Calculated elastic constant C44 and volume per atom for crystals with the rock-salt structure that contain selenium

Calculations with PBEsol in Quantum ESPRESSO were carried out for 9 crystals with the rock-salt structure that contain selenium, and the resulting elastic constant C44 and volume per atom are collected in the table. The mean atomic mass in the table is not a result of the calculations but follows directly from the formula.

| crystal | mean atomic mass (u) | C44 (GPa) | volume per atom (Å³) |
|---|---|---|---|
| NiSe | 69 | 71.4 | 14.711 |
| MgSe | 52 | 42.9 | 20.230 |
| ZnSe | 72 | 36.2 | 18.257 |
| CaSe | 60 | 27.4 | 25.249 |
| CdSe | 96 | 25.2 | 22.366 |
| SrSe | 83 | 21.4 | 29.724 |
| CoSe | 69 | 17.3 | 14.180 |
| BaSe | 108 | 15.4 | 35.256 |
| InSe | 97 | 13.1 | 24.424 |

Where a crystal has a higher mean atomic mass than another, its elastic constant C44 is in most cases lower. Exceptions exist, such as CdSe compared with CoSe. The mean atomic mass of CdSe (96 u) is higher than that of CoSe (69 u), but its elastic constant C44 (25.2 GPa) is higher than 17.3 GPa. The highest elastic constant C44 in the table is found for NiSe (71.4 GPa), and the lowest elastic constant C44 for InSe (13.1 GPa).